The following table gathers the Young's modulus, Poisson's ratio and band gap of 6 crystals of space group I4/mmm. All values come from calculations with AM05, carried out in SIESTA.

```
crystal	Young's modulus (GPa)	Poisson's ratio	band gap (eV)
Sn5Te4S	72.0	0.2573	0.00
SrCu2S2	85.8	0.3179	0.96
Cu2PbS2	74.8	0.3430	0.16
Na2NiO2	22.4	0.3817	0.70
Li2GeN2	29.2	0.3834	1.24
CaCu2S2	54.8	0.3903	1.02
```

- On the whole, crystals with a larger band gap also tend to have a higher Poisson's ratio, although the trend is not without exceptions.
- Looking closely, SrCu2S2 and Cu2PbS2 do not fit the pattern. The band gap is 0.96 eV for SrCu2S2 and 0.16 eV for Cu2PbS2, while the Poisson's ratio is 0.3179 for SrCu2S2 and 0.3430 for Cu2PbS2, so the Poisson's ratio of SrCu2S2 is lower.
- The band gap is largest for Li2GeN2, where it reaches 1.24 eV, and smallest for Sn5Te4S, where it comes to 0.00 eV.